# Band gaps of crystals that contain rubidium

For 11 crystals that contain rubidium, the band gaps were calculated with PBE, using CP2K 2026.2, and the results are collected in the following table. Structural relaxation was carried out beforehand, with r2SCAN. The column with the mean atomic mass requires no calculation, since it is determined by the formula alone.

| crystal | structure | band gap (eV) | mean atomic mass (u) |
|---|---|---|---|
| CsRbZrF6 | P-3m1 | 6.96 | 47.07 |
| CsRbSr2Cl6 | Amm2 | 5.28 | 60.63 |
| RbBr | rock salt | 4.23 | 82.69 |
| Cs2RbAsBr6 | Fm-3m | 2.88 | 90.56 |
| Rb3NaH4 | Pmmm | 2.39 | 35.43 |
| Rb2Se | antifluorite | 1.81 | 83.30 |
| Rb2PtCl6 | Fm-3m | 1.80 | 64.30 |
| Rb2PdC2 | P-3m1 | 1.55 | 60.28 |
| Rb2PtC2 | P-3m1 | 1.07 | 78.01 |
| CsRb3Au4 | P4/mmm | 0.23 | 147.15 |
| RbN3 | I4/mcm | 0.00 | 31.87 |

In this table, the band gap and the mean atomic mass show no clear relation. The band gap ranges from 0.00 eV for RbN3 to 6.96 eV for CsRbZrF6. The band gaps obtained with PBE should be read with the understanding that they are usually smaller than measured ones.